We calculate the mean nearest-neighbour distance and density of 14 crystals that contain antimony with PBEsol, using GPAW, and collect the results in the table below. The results do not show whether all of these crystals can be made. Some are known only from calculations.

```json
[
  {"crystal": "NaSbTe2", "structure": "P4/mmm", "mean nearest-neighbour distance (Å)": 3.05, "density (g/cm³)": 5.695},
  {"crystal": "Li4GaIn2Sb", "structure": "R-3m", "mean nearest-neighbour distance (Å)": 2.81, "density (g/cm³)": 5.059},
  {"crystal": "Rh3Sb", "structure": "Cu3Au type", "mean nearest-neighbour distance (Å)": 2.77, "density (g/cm³)": 11.909},
  {"crystal": "In2SbAs", "structure": "F-43m", "mean nearest-neighbour distance (Å)": 2.69, "density (g/cm³)": 5.687},
  {"crystal": "Ge4Sb2IBr", "structure": "Cm", "mean nearest-neighbour distance (Å)": 2.83, "density (g/cm³)": 5.819},
  {"crystal": "Al3In2Sb2P3", "structure": "Cm", "mean nearest-neighbour distance (Å)": 2.47, "density (g/cm³)": 4.202},
  {"crystal": "NaSbS2", "structure": "P4/mmm", "mean nearest-neighbour distance (Å)": 2.68, "density (g/cm³)": 4.147},
  {"crystal": "Al2SbP", "structure": "P3m1", "mean nearest-neighbour distance (Å)": 2.45, "density (g/cm³)": 3.500},
  {"crystal": "Ga3SbAs2", "structure": "Cc", "mean nearest-neighbour distance (Å)": 2.49, "density (g/cm³)": 5.383},
  {"crystal": "ScGeSbTe4", "structure": "P2", "mean nearest-neighbour distance (Å)": 2.86, "density (g/cm³)": 6.072},
  {"crystal": "Ga2In2SbAs3", "structure": "P3m1", "mean nearest-neighbour distance (Å)": 2.57, "density (g/cm³)": 5.511},
  {"crystal": "Al3Sb2As", "structure": "Cmcm", "mean nearest-neighbour distance (Å)": 2.69, "density (g/cm³)": 5.179},
  {"crystal": "In4Sb3P", "structure": "Cm", "mean nearest-neighbour distance (Å)": 2.68, "density (g/cm³)": 5.584},
  {"crystal": "ZnAlSbSe", "structure": "R3m", "mean nearest-neighbour distance (Å)": 2.51, "density (g/cm³)": 4.714}
]
```

Rh3Sb has the highest density in the table, 11.909 g/cm³, and Al2SbP has the lowest, 3.500 g/cm³. In general, a higher density goes with a larger mean nearest-neighbour distance in this table. In4Sb3P does not fit this tendency: its density is higher than that of Li4GaIn2Sb (5.584 g/cm³ against 5.059 g/cm³), yet its mean nearest-neighbour distance is smaller, 2.68 Å against 2.81 Å.